In VASP 6.6.1, with rev-vdW-DF2, the maximum zone-centre phonon frequency without LO shift and lattice parameter a were calculated for 8 crystals of space group Pmm2, and the table reports the results. Mean atomic masses in the table follow directly from the formulas and are not results of the calculations.

```
crystal    max. phonon at Γ, no LO shift (cm⁻¹)   a (Å)  mean atomic mass (u)
CdSnBiSb                                 113.66  4.4618                 140.5
Pb4Se3S                                  171.59  4.2439                 137.2
Pb4TeSeS2                                231.04  4.2808                 137.4
TiSiTe2                                  263.94  3.7219                  82.8
AlGaSbP                                  387.93  4.1221                  62.4
SnPbNF                                   467.47  3.5659                  89.7
NbPb2BiO6                                800.91  3.9423                  81.2
Al2B2SbN3                               1395.94  3.2102                  29.9
```

Of all entries, Al2B2SbN3 shows the highest maximum zone-centre phonon frequency without LO shift and CdSnBiSb the lowest, with 1395.94 cm⁻¹ and 113.66 cm⁻¹ respectively. The maximum zone-centre phonon frequency without LO shift and the mean atomic mass tend to move in opposite directions: crystals with a higher maximum zone-centre phonon frequency without LO shift mostly show a lower mean atomic mass. The tendency does not hold for Pb4TeSeS2 and Pb4Se3S. Of the two, Pb4TeSeS2 has the higher maximum zone-centre phonon frequency without LO shift (231.04 cm⁻¹ against 171.59 cm⁻¹), while its mean atomic mass is higher: 137.4 u against 137.2 u.